# Computed density of states near the Fermi level and formation energy for crystals of four elements

For 10 crystals of four elements, we calculate the density of states near the Fermi level and formation energy with PBE+D3(BJ), running the calculations in VASP 6.6.1, and collect the results in the table below. The mean atomic mass does not come from the calculations. It follows directly from the chemical formula.

| crystal | structure | mean atomic mass (u) | DOS within 0.2 eV of the Fermi level (states/eV per atom) | formation energy (eV/atom) |
|---|---|---|---|---|
| Hf2Te2SeS | Cm | 121 | 0.15 | -1.15 |
| Hf3Te2Se3S | Cm | 118 | 0.17 | -1.21 |
| ZrHfTe2Se2 | P2/m | 114 | 0.21 | -1.09 |
| AuSbI2Cl2 | P3m1 | 107 | 0.63 | -0.31 |
| TaMoTe2S2 | P3m1 | 99 | 0.61 | -0.64 |
| NbSbP2I2 | P-6m2 | 88 | 0.67 | 0.12 |
| Hf2TaSeS5 | Cm | 86 | 0.29 | -1.42 |
| LiGaSb2Se5 | P3m1 | 79 | 0.21 | -0.48 |
| NbAlSb2Cl2 | P2/m | 72 | 0.61 | -0.39 |
| TaBiH2S6 | R3 | 58 | 0.60 | -0.18 |

- Crystals with a higher formation energy mostly have a higher density of states near the Fermi level as well.
- With a formation energy of -1.15 eV/atom, Hf2Te2SeS outranks Hf2TaSeS5 at -1.42 eV/atom. Its density of states near the Fermi level, however, comes out lower: 0.15 states/eV per atom for Hf2Te2SeS against 0.29 states/eV per atom for Hf2TaSeS5.
- The highest density of states near the Fermi level belongs to NbSbP2I2 (0.67 states/eV per atom) and the lowest to Hf2Te2SeS (0.15 states/eV per atom).
- The 5 crystals that contain selenium have a mean density of states near the Fermi level of 0.21 states/eV per atom, while the others average 0.62 states/eV per atom.